Here we look at 10 crystals of space group P4/mmm. Their band gaps were calculated with HSE06, using VASP, and are collected in the table. Before these calculations, the structures were relaxed with a different method, PBE. No calculation is needed for the mean atomic mass, which is determined by the formula alone.

| crystal | mean atomic mass (u) | band gap (eV) |
|---|---|---|
| CaTi2PbO6 | 44 | 3.25 |
| SnPbB12 | 33 | 1.33 |
| Ba2ZrHfO6 | 64 | 4.79 |
| Sr2TiPbO6 | 53 | 1.33 |
| Rb2ScAgBr6 | 80 | 3.17 |
| Na2Hf2O5 | 54 | 3.42 |
| BaSrSeO | 80 | 2.90 |
| CsBaBr2Cl | 93 | 5.27 |
| ZrTiN2 | 42 | 0.00 |
| B2PN | 17 | 0.00 |

Of the crystals in the table, 3 contain barium. Their mean band gap is 4.32 eV, compared with 1.79 eV for all the others. Crystals with a higher mean atomic mass mostly have a larger band gap as well. Check BaSrSeO and Na2Hf2O5 for yourself. BaSrSeO has the higher mean atomic mass (80 u, against 54 u for Na2Hf2O5), yet its band gap (2.90 eV) is smaller than that of Na2Hf2O5 (3.42 eV).